### Calculated values of mean nearest-neighbour distance and surface energy for films that contain titanium

The following table contains the calculated mean nearest-neighbour distance and surface energy for 11 films that contain titanium. All values were obtained with PET-MAD-S 1.6 in UPET 0.3.1.

| crystal | crystal structure | film | mean nearest-neighbour distance (Å) | surface energy (J/m²) |
|---|---|---|---|---|
| TiC(001) | rock salt | 12.9 Å | 2.13 | 2.0 |
| Ti4MoN5(100) | C2/m | 12.9 Å | 2.04 | 2.8 |
| TiO2(110) | I4_1/amd | 8.0 Å | 1.83 | 1.3 |
| HfTiO4(110) | I4_1/amd | 9.6 Å | 1.86 | 1.1 |
| TiAl(001) | C2/m | 8.6 Å | 2.72 | 2.4 |
| HfTi2N3(10-10) | P-3m1 | 5.4 Å | 1.96 | 2.9 |
| TiSiGe(110) | F222 | 4.2 Å | 2.48 | 1.8 |
| TiVGe2(100) | Imm2 | 9.5 Å | 2.54 | 1.8 |
| ZrTi4N5(001) | Immm | 7.6 Å | 2.03 | 3.0 |
| TiPt(100) | Pmma | 4.6 Å | 2.59 | 1.8 |
| Ti2N(110) | I4_1/amd | 4.4 Å | 1.96 | 3.0 |

Within this table, the surface energy could not be predicted from the mean nearest-neighbour distance. A mean surface energy of 2.9 J/m² was found for the 4 crystals that contain nitrogen, against 1.7 J/m² for the others.